Table: minimum direct gap and mean nearest-neighbour distance for single layers that contain sulfur

Here we have 9 single layers that contain sulfur. For each one the table gives the minimum direct gap and mean nearest-neighbour distance. These are calculated values, from WC runs in GPAW.

| crystal | minimum direct gap (eV) | mean nearest-neighbour distance (Å) |
|---|---|---|
| In6TeSe3S2 | 1.8 | 2.61 |
| In2SeS | 1.8 | 2.58 |
| Sb2S3 | 0.9 | 2.70 |
| WTeS | 1.7 | 2.52 |
| Al2SeS | 2.6 | 2.38 |
| Bi2S3 | 1.4 | 2.77 |
| SbAsS3 | 1.1 | 2.60 |
| BiSbS3 | 1.2 | 2.72 |
| Ga2SeS | 2.3 | 2.41 |

Start with the extremes. Bi2S3 has the largest mean nearest-neighbour distance in the table, at 2.77 Å. Al2SeS has the smallest, at 2.38 Å. A rough rule holds in this set. A larger minimum direct gap tends to come with a smaller mean nearest-neighbour distance. Treat it as a tendency only. The trend does not hold for every pair. Compare Bi2S3 with Sb2S3. The minimum direct gap of Bi2S3 is 1.4 eV, that of Sb2S3 is 0.9 eV. But the mean nearest-neighbour distance of Bi2S3 is larger, at 2.77 Å against 2.70 Å.